# Computed minimum direct gap and layer spacing of sheets that contain tin

The table lists the minimum direct gap and layer spacing of 6 sheets that contain tin, calculated with rVV10 in the unnamed code.

| crystal | form | minimum direct gap (eV) | layer spacing (Å) |
|---|---|---|---|
| GeSnS2 | 2 layers | 1.4 | 5.55 |
| GeSnSeS | 2 layers | 1.1 | 5.51 |
| PtSn2Se3S3 | 2 layers | 1.0 | 5.79 |
| SnTe | 3 layers | 0.6 | 6.38 |
| SnBiSbTe4 | turned 180°, Te over Bi | 0.5 | 14.29 |
| SnSb2Te4 | 2 layers | 0.4 | 14.05 |

A larger layer spacing tends to go with a smaller minimum direct gap. Compare GeSnS2 with GeSnSeS: GeSnS2 has the larger layer spacing (5.55 Å versus 5.51 Å) but the larger minimum direct gap (1.4 eV versus 1.1 eV). Crystals that contain sulfur (3 of them) reach a mean minimum direct gap of 1.2 eV, against 0.5 eV for the rest. Of all entries, GeSnS2 reaches the largest minimum direct gap (1.4 eV), while SnSb2Te4 stays at the smallest (0.4 eV).